Densities for crystals that contain indium

For 6 crystals that contain indium, the densities were calculated in VASP with PBE+D4. The results are tabulated here. Mean atomic mass is taken from the formula, not from the calculations.

```
crystal      structure  mean atomic mass (u)  density (g/cm³)
In3Se       Cu3Au type                 105.9              6.8
InSe               R3m                  96.9              5.5
InAs       zinc blende                  94.9              5.5
InAs         rock salt                  94.9              6.9
HfIn4SiO6           C2                  63.5              7.0
In2O3             R-3c                  55.5              7.1
```

Where the mean atomic mass is higher, the density is usually lower. In3Se runs against this: its mean atomic mass is higher than that of InAs (zinc blende) (105.9 u against 94.9 u), yet its density is higher (6.8 g/cm³ against 5.5 g/cm³).